Here are 13 crystals that contain strontium, each with its mean nearest-neighbour distance, effective electron mass, density and band gap. The numbers come from calculations with PBE, run in Quantum ESPRESSO.

```
crystal              mean nearest-neighbour distance (Å)  electron mass (mₑ)  density (g/cm³)  band gap (eV)
BaSrHf2O6 (Cmmm)                                   2.235                0.49            7.738          3.686
BaSrHf2O6 (Pmm2)                                   2.252                0.49            7.710          3.748
SrCaHf2O6 (P4/mmm)                                 2.236                0.51            6.835          3.793
Ba2SrTi4PbO12 (Cm)                                 2.039                0.86            6.060          2.371
RbSrLaTeO6 (F-43m)                                 2.224                0.56            5.517          2.891
BaSrSeO (P4/mmm)                                   2.958                0.39            4.798          1.704
BaSrTeO (P4/mmm)                                   3.097                0.32            4.777          1.264
SrHBr (P4/nmm)                                     2.753                0.56            4.198          3.830
SrIn2S4 (Cccm)                                     2.569                0.27            3.945          2.155
SrMgBr4 (P4/mmm)                                   3.055                0.32            3.913          1.941
SrH2 (fluorite)                                    2.540                0.50            2.948          0.904
KSrCO3F (P-6m2)                                    1.843                0.62            2.943          4.131
SrLi8MgB4O12 (P2/m)                                1.631                0.58            2.546          4.589
```

Look down the table, and a pattern appears. A larger effective electron mass generally goes with a smaller mean nearest-neighbour distance. Compare SrHBr with BaSrHf2O6 (Cmmm). The effective electron mass is 0.56 mₑ for SrHBr and 0.49 mₑ for BaSrHf2O6 (Cmmm). The mean nearest-neighbour distance is 2.753 Å for SrHBr and 2.235 Å for BaSrHf2O6 (Cmmm). So SrHBr has the larger effective electron mass but the larger mean nearest-neighbour distance. BaSrTeO has the largest mean nearest-neighbour distance in the table. The smallest belongs to SrLi8MgB4O12. A known trait of PBE is that its band gaps are usually smaller than measured ones. PBE tends to overestimate volumes a little. That makes its densities slightly lower than measured ones.